The table holds 13 point defects in crystals that contain phosphorus. It lists their maximum shift of a host atom, outward shift of the neighbours and defect formation energy. MACE was used to compute these with MACE-MPA-0.

```json
[
  {"crystal": "WP", "crystal structure": "WC type", "defect": "W vacancy, cell of 35 atoms", "max. shift of a host atom (Å)": 0.077, "mean outward shift of neighbours (Å)": -0.1, "defect formation energy (eV)": 1.0},
  {"crystal": "AlGa2AsP2", "crystal structure": "Imm2", "defect": "As-on-Ga antisite (next to 4 P), cell of 30 atoms", "max. shift of a host atom (Å)": 0.081, "mean outward shift of neighbours (Å)": 0.1, "defect formation energy (eV)": 2.0},
  {"crystal": "GaInP2", "crystal structure": "P-4m2", "defect": "Ga vacancy, cell of 31 atoms", "max. shift of a host atom (Å)": 0.108, "mean outward shift of neighbours (Å)": -0.1, "defect formation energy (eV)": 2.7},
  {"crystal": "Sr3P4", "crystal structure": "Fdd2", "defect": "Sr vacancy (site 2 of 2), cell of 27 atoms", "max. shift of a host atom (Å)": 0.146, "mean outward shift of neighbours (Å)": 0.0, "defect formation energy (eV)": 0.8},
  {"crystal": "Ga2InP3", "crystal structure": "Imm2", "defect": "Ga vacancy, cell of 29 atoms", "max. shift of a host atom (Å)": 0.146, "mean outward shift of neighbours (Å)": -0.1, "defect formation energy (eV)": 2.6},
  {"crystal": "AlP", "crystal structure": "NiAs type", "defect": "Al-on-P antisite, cell of 72 atoms", "max. shift of a host atom (Å)": 0.197, "mean outward shift of neighbours (Å)": 0.2, "defect formation energy (eV)": 2.5},
  {"crystal": "Al4As3P", "crystal structure": "Cm", "defect": "Al-on-P antisite (site 2 of 2), cell of 32 atoms", "max. shift of a host atom (Å)": 0.202, "mean outward shift of neighbours (Å)": 0.2, "defect formation energy (eV)": 2.8},
  {"crystal": "K4BeAsP", "crystal structure": "R3m", "defect": "As vacancy, cell of 27 atoms", "max. shift of a host atom (Å)": 0.216, "mean outward shift of neighbours (Å)": -0.2, "defect formation energy (eV)": 3.2},
  {"crystal": "Sc2PBr3", "crystal structure": "P4/mmm", "defect": "P-on-Br antisite (2-fold site), cell of 24 atoms", "max. shift of a host atom (Å)": 0.220, "mean outward shift of neighbours (Å)": -0.1, "defect formation energy (eV)": 3.4},
  {"crystal": "Al3As2P", "crystal structure": "Cc", "defect": "Al vacancy (site 2 of 3), cell of 35 atoms", "max. shift of a host atom (Å)": 0.323, "mean outward shift of neighbours (Å)": -0.2, "defect formation energy (eV)": 3.6},
  {"crystal": "Ca3PI3", "crystal structure": "Pm-3m", "defect": "P vacancy, cell of 27 atoms", "max. shift of a host atom (Å)": 0.400, "mean outward shift of neighbours (Å)": 0.4, "defect formation energy (eV)": 2.4},
  {"crystal": "Al2AsP", "crystal structure": "Cm", "defect": "Al vacancy (site 2 of 6), cell of 47 atoms", "max. shift of a host atom (Å)": 0.464, "mean outward shift of neighbours (Å)": -0.3, "defect formation energy (eV)": 3.5},
  {"crystal": "Ca3P2O8", "crystal structure": "R-3m", "defect": "Ca vacancy (10-fold site), cell of 51 atoms", "max. shift of a host atom (Å)": 0.529, "mean outward shift of neighbours (Å)": 0.1, "defect formation energy (eV)": 7.7}
]
```

The highest defect formation energy belongs to the Ca vacancy in Ca3P2O8, with 7.7 eV. The lowest belongs to the Sr vacancy in Sr3P4, with 0.8 eV. Crystals with a larger maximum shift of a host atom mostly have a higher defect formation energy as well. This is a tendency, not a strict rule. An exception: the P vacancy in Ca3PI3 has a maximum shift of a host atom of 0.400 Å, above the 0.202 Å of the Al-on-P antisite in Al4As3P. Its defect formation energy, 2.4 eV, is lower than the 2.8 eV of the Al-on-P antisite in Al4As3P.

We treat neutral defects only. Atoms are exchanged with the pure elements in the energies given.